We calculated volume per atom, lattice parameter c and band gap for 12 crystals with the wurtzite structure with RPBE+D3, running GPAW 26.7.0. The values follow. The mean atomic masses are fixed by the formulas and were not calculated.

```json
[
  {"crystal": "ZnS", "volume per atom (Å³)": 19.629, "mean atomic mass (u)": 49, "c (Å)": 6.240, "band gap (eV)": 2.36},
  {"crystal": "AlAs", "volume per atom (Å³)": 23.242, "mean atomic mass (u)": 51, "c (Å)": 6.623, "band gap (eV)": 1.82},
  {"crystal": "ZnSe", "volume per atom (Å³)": 22.886, "mean atomic mass (u)": 72, "c (Å)": 6.570, "band gap (eV)": 1.49},
  {"crystal": "GaP", "volume per atom (Å³)": 21.075, "mean atomic mass (u)": 50, "c (Å)": 6.419, "band gap (eV)": 1.40},
  {"crystal": "ZnTe", "volume per atom (Å³)": 28.789, "mean atomic mass (u)": 96, "c (Å)": 7.101, "band gap (eV)": 1.37},
  {"crystal": "AlSb", "volume per atom (Å³)": 29.635, "mean atomic mass (u)": 74, "c (Å)": 7.184, "band gap (eV)": 1.06},
  {"crystal": "CdTe", "volume per atom (Å³)": 35.309, "mean atomic mass (u)": 120, "c (Å)": 7.576, "band gap (eV)": 0.85},
  {"crystal": "ZnO", "volume per atom (Å³)": 12.468, "mean atomic mass (u)": 41, "c (Å)": 5.307, "band gap (eV)": 0.81},
  {"crystal": "InP", "volume per atom (Å³)": 26.108, "mean atomic mass (u)": 73, "c (Å)": 6.872, "band gap (eV)": 0.70},
  {"crystal": "GaAs", "volume per atom (Å³)": 23.637, "mean atomic mass (u)": 72, "c (Å)": 6.668, "band gap (eV)": 0.36},
  {"crystal": "HgTe", "volume per atom (Å³)": 36.164, "mean atomic mass (u)": 164, "c (Å)": 7.646, "band gap (eV)": 0.00},
  {"crystal": "InSb", "volume per atom (Å³)": 35.584, "mean atomic mass (u)": 118, "c (Å)": 7.630, "band gap (eV)": 0.00}
]
```

HgTe has the largest volume per atom in the table, 36.164 Å³. The smallest belongs to ZnO, with 12.468 Å³. Every crystal holds the same place in the order by lattice parameter c as in the order by volume per atom. For ZnTe 28.789 Å³, CdTe 35.309 Å³, HgTe 36.164 Å³, which differ only in one element from the same group, the volume per atom rises steadily.